# Crystals of space group P4/mmm that contain silver compared by bulk modulus, elastic constant C44, Fermi velocity and elastic constant C33

The table below lists 10 crystals of space group P4/mmm that contain silver with their bulk modulus, elastic constant C44, Fermi velocity and elastic constant C33, all of them calculated with r2SCAN in the unnamed plane-wave code.

| crystal | bulk modulus (GPa) | C44 (GPa) | mean Fermi velocity (×10⁵ m/s) | C33 (GPa) |
|---|---|---|---|---|
| Al3Ag | 97.79 | 44.6 | 11.776 | 174.3 |
| AgPt | 172.66 | 52.6 | 6.516 | 208.3 |
| NiCu2Ag | 156.48 | 83.8 | 5.021 | 182.1 |
| AgMo3 | 183.64 | 97.3 | 3.565 | 248.4 |
| Cu2AgRh | 169.24 | 99.7 | 4.771 | 200.9 |
| AgIr2W | 231.23 | 104.1 | 5.530 | 307.2 |
| AgRh3 | 206.19 | 105.2 | 4.085 | 267.9 |
| NiAgRu2 | 229.08 | 119.3 | 3.377 | 273.2 |
| AgRu3 | 231.07 | 123.7 | 3.789 | 292.6 |
| TiAgIr2 | 244.37 | 144.3 | 3.129 | 336.0 |

Looking across the table, a higher elastic constant C44 tends to come with a lower Fermi velocity. An exception is AgIr2W: its elastic constant C44 is higher than that of AgMo3 (104.1 GPa against 97.3 GPa), yet its Fermi velocity is higher (5.530 ×10⁵ m/s against 3.565 ×10⁵ m/s). Al3Ag comes out with the highest Fermi velocity in the table, 11.776 ×10⁵ m/s, while TiAgIr2 has the lowest, 3.129 ×10⁵ m/s.